## Crystals that contain germanium: calculated mean nearest-neighbour distance and maximum zone-centre phonon frequency without LO shift

The values in the table below are the mean nearest-neighbour distance and maximum zone-centre phonon frequency without LO shift of 9 crystals that contain germanium, calculated with MACE-MPA-0 using MACE 0.3.16. Unlike the other columns, the mean atomic mass was not calculated but simply taken from the formula.

| crystal | structure | mean atomic mass (u) | mean nearest-neighbour distance (Å) | max. phonon at Γ, no LO shift (cm⁻¹) |
|---|---|---|---|---|
| Pd2IrRuGe2 | P4/nmm | 108.56 | 2.45 | 245 |
| NbNiSi2Ge2 | F222 | 58.84 | 2.64 | 288 |
| Mg2GeTe2O2 | Cm | 58.35 | 2.12 | 636 |
| Si2Ge3 | R3m | 54.81 | 2.41 | 389 |
| Si2Ge3PbN8 | Pm | 42.38 | 1.82 | 828 |
| MgZnGeO3 | P3m1 | 35.05 | 2.01 | 561 |
| SiGeSnO6 | P2 | 35.05 | 1.70 | 1029 |
| SiGe2SnO8 | Imm2 | 35.00 | 1.87 | 833 |
| K2MgGeO4 | F-43m | 29.89 | 2.21 | 868 |

The maximum zone-centre phonon frequency without LO shift tends to move opposite to the mean atomic mass, in the sense that crystals whose mean atomic mass is higher mostly have a lower maximum zone-centre phonon frequency without LO shift. Not every pair fits, though. Si2Ge3PbN8 has a mean atomic mass of 42.38 u and MgZnGeO3 one of 35.05 u, so Si2Ge3PbN8 is the one with the higher mean atomic mass, and still its maximum zone-centre phonon frequency without LO shift of 828 cm⁻¹ is higher than the 561 cm⁻¹ of MgZnGeO3.